**Formation energy, mean nearest-neighbour distance and density for a set of crystals that contain carbon**

Using PBE in GPAW 26.7.0, I worked out the formation energy, mean nearest-neighbour distance and density for 6 crystals that contain carbon, and these calculated values make up the table below. The column for mean atomic mass follows from the formula alone and did not need any calculation.

```
crystal    structure  formation energy (eV/atom)  mean nearest-neighbour distance (Å)  mean atomic mass (u)  density (g/cm³)
Ag6CS          P-6m2                        0.66                                2.466                    86             8.21
Ge4C            C2/m                        0.37                                2.134                    61             5.36
Si8Ge2SnC         Cm                        0.21                                2.254                    42             3.45
BC2N            Pmm2                       -0.16                                1.551                    12             3.42
Ti2C           Fd-3m                       -0.70                                2.108                    36             4.45
Zr2Hf3C5        C2/m                       -0.97                                2.333                    78            10.11
```

The mean nearest-neighbour distance is largest for Ag6CS, at 2.466 Å, and smallest for BC2N, at 1.551 Å. There is a general tendency for the mean atomic mass to be higher where the mean nearest-neighbour distance is larger. One exception concerns Si8Ge2SnC and Ge4C. The mean nearest-neighbour distance is larger for Si8Ge2SnC (2.254 Å) than for Ge4C (2.134 Å), while the mean atomic mass of Si8Ge2SnC, at 42 u, is lower than that of Ge4C, at 61 u.